## A table of point defects in crystals that contain nickel with their maximum shift of a host atom, defect formation energy and maximum atomic spin moment

Here are 7 point defects in crystals that contain nickel together with their maximum shift of a host atom, defect formation energy and maximum atomic spin moment. These values are calculated, not measured: the method is r2SCAN, and the program is VASP.

\begin{tabular}{lrrrrr}
\hline
crystal & crystal structure & defect & max. shift of a host atom (Å) & defect formation energy (eV) & max. spin moment of an atom (μB) \\
\hline
NiCO3 & R-3c & O interstitial, cell of 41 atoms & 0.71 & 3.636 & 1.7 \\
Ni & fcc & H interstitial, cell of 28 atoms & 0.04 & 0.189 & 0.8 \\
AlNi3 & Cu3Au type & Al vacancy, cell of 31 atoms & 0.04 & 1.951 & 0.4 \\
CoNi3 & Cmmm & Ni-on-Co antisite, cell of 32 atoms & 0.01 & -0.009 & 1.9 \\
Ni7Ag & Fm-3m & Ni vacancy (next to 2 Ag and 10 Ni), cell of 31 atoms & 0.16 & 1.147 & 0.8 \\
KNiPS4 & P4\_2/mnm & P vacancy, cell of 27 atoms & 1.62 & 3.602 & 0.4 \\
Fe3Ni & Cu3Au type & Fe vacancy, cell of 31 atoms & 0.13 & 1.458 & 2.9 \\
\hline
\end{tabular}

Reading down the defect formation energy column, the O interstitial in NiCO3 has the highest value at 3.636 eV, and the Ni-on-Co antisite in CoNi3 has the lowest at -0.009 eV. As a rule, defect formation energy and maximum shift of a host atom move together in this table. A higher defect formation energy tends to come with a larger maximum shift of a host atom, though not in every case. An exception appears with the Al vacancy in AlNi3 and the Ni vacancy in Ni7Ag. Although the Al vacancy in AlNi3 has the higher defect formation energy (1.951 eV against 1.147 eV), its maximum shift of a host atom of 0.04 Å is smaller than the 0.16 Å of the Ni vacancy in Ni7Ag. Look at the O interstitial in NiCO3 next to the P vacancy in KNiPS4: a defect formation energy of 3.636 eV against 3.602 eV is hardly a difference, but a maximum shift of a host atom of 0.71 Å against 1.62 Å clearly is.

We treat the defects as neutral and take the energies for atoms exchanged with the pure elements.